**The maximum shift of a host atom and outward shift of the neighbours of point defects in crystals that contain hafnium**

For this exercise, the maximum shift of a host atom and outward shift of the neighbours of 10 point defects in crystals that contain hafnium were calculated with SevenNet-l3i5+D3(BJ), using SevenNet, and collected in the table below.

| crystal | crystal structure | defect | max. shift of a host atom (Å) | mean outward shift of neighbours (Å) |
|---|---|---|---|---|
| HfTiPb2O6 | Amm2 | Pb vacancy, cell of 29 atoms | 0.30 | 0.237 |
| Hf3TiSe8 | P2/m | Hf vacancy (site 3 of 3), cell of 23 atoms | 0.22 | -0.064 |
| HfO2 | Pca2_1 | O vacancy (4-fold site), cell of 23 atoms | 0.09 | -0.006 |
| ZrHfSe3S | P3m1 | S vacancy, cell of 23 atoms | 0.13 | 0.128 |
| LaHf2AgO6 | Pmn2_1 | Hf vacancy, cell of 39 atoms | 0.90 | 0.144 |
| HfSeS | P3m1 | Se vacancy, cell of 26 atoms | 0.27 | 0.272 |
| Cs2HfF6 | P-3m1 | F vacancy, cell of 26 atoms | 0.40 | 0.215 |
| Ba2HfTiO6 | Pmm2 | Hf-on-Ti antisite, cell of 40 atoms | 0.13 | 0.060 |
| ZrHf3O8 | Pmmm | Zr-on-Hf antisite (site 3 of 3), cell of 24 atoms | 0.02 | 0.022 |
| Zr2Hf2Se7S | Pm | Zr-on-Hf antisite (next to 1 S and 5 Se), cell of 24 atoms | 0.03 | 0.022 |

The largest maximum shift of a host atom in the table belonged to the Hf vacancy in LaHf2AgO6, at 0.90 Å, while the Zr-on-Hf antisite in ZrHf3O8 had the smallest maximum shift of a host atom, at 0.02 Å. The table showed a tendency for the outward shift of the neighbours to be larger in crystals whose maximum shift of a host atom was larger. One exception was the Hf vacancy in LaHf2AgO6. Its maximum shift of a host atom of 0.90 Å was larger than the 0.27 Å of the Se vacancy in HfSeS, but its outward shift of the neighbours of 0.144 Å was smaller than the 0.272 Å of the Se vacancy in HfSeS. The comparison of the Hf vacancy in Hf3TiSe8 and the Zr-on-Hf antisite in ZrHf3O8 gave a further exception. For the Hf vacancy in Hf3TiSe8 the maximum shift of a host atom came out larger, at 0.22 Å against 0.02 Å, and the outward shift of the neighbours came out smaller, at -0.064 Å against 0.022 Å. Averaged over the 3 crystals that contain zirconium, the maximum shift of a host atom was 0.06 Å. The remaining crystals averaged 0.33 Å.